# Densities of states near the Fermi level of crystals that contain selenium from calculation

For 12 crystals that contain selenium I calculated the densities of states near the Fermi level with LDA, running the calculations in VASP. The results are in the table that follows. The crystal structures used here had already been relaxed with PBE+D3(BJ). Unlike the other columns, the mean atomic mass follows from the formula alone.

| crystal | structure | mean atomic mass (u) | DOS within 0.2 eV of the Fermi level (states/eV per atom) |
|---|---|---|---|
| NbSnSe2S2 | P-6m2 | 72.3 | 0.49 |
| NbAsTe2Se2 | P-6m2 | 96.8 | 0.72 |
| ZrHf2Te3Se3 | Cm | 118.7 | 0.24 |
| Nb2Te3Se | P3m1 | 107.9 | 0.86 |
| TiTaSe2S2 | P3m1 | 75.1 | 0.59 |
| ZrSnSe4 | P2/m | 87.6 | 0.26 |
| YNbSe4 | P2/m | 82.9 | 0.19 |
| NbWSe4 | Cm | 98.8 | 0.50 |
| Ta2NbTe4Se2 | Cm | 124.8 | 0.35 |
| WSeC | Pmn2_1 | 91.6 | 0.35 |
| BiSe | wurtzite | 144.0 | 0.68 |
| ZrHfSnSe6 | Cm | 95.8 | 0.14 |

I find the highest density of states near the Fermi level for Nb2Te3Se, 0.86 states/eV per atom, and the lowest for ZrHfSnSe6, 0.14 states/eV per atom. If I sort the crystals by mean atomic mass, the densities of states near the Fermi level show no clear pattern along the list. NbAsTe2Se2 and ZrHfSnSe6 have nearly the same mean atomic mass, 96.8 u and 95.8 u, but clearly different densities of states near the Fermi level: 0.72 states/eV per atom and 0.14 states/eV per atom.